## Elastic constant C33, Young's modulus and minimum direct gap of crystals that contain aluminium

I calculated the elastic constant C33, Young's modulus and minimum direct gap of 8 crystals that contain aluminium with PBE in the unnamed code, and the table below lists the results.

```
crystal        structure  C33 (GPa)  Young's modulus (GPa)  minimum direct gap (eV)
Sc3AlN4           I4/mmm      394.4                 370.02                     0.40
Zn4AlInO7       P6_3/mmc      247.8                 138.02                     1.23
Y2AlGaN4            P3m1      188.6                 107.36                     1.55
Al2GaIn2P5           R3m      143.4                 100.51                     0.99
AlIn2P3             P3m1      130.8                  90.09                     1.01
Al3GaIn2As6         P3m1      126.5                  83.36                     0.24
Al4In4Sb3AsP4        R3m      109.0                  77.44                     0.21
AlGaAg2Te4           I-4       53.7                  44.29                     0.57
```

The order by Young's modulus and the order by elastic constant C33 are identical, with no exception. Of all rows, Sc3AlN4 shows the highest Young's modulus, at 370.02 GPa. The lowest Young's modulus belongs to AlGaAg2Te4, at 44.29 GPa.

A caveat: calculations of this kind don't show which of these crystals can be made, and a few exist only in theory.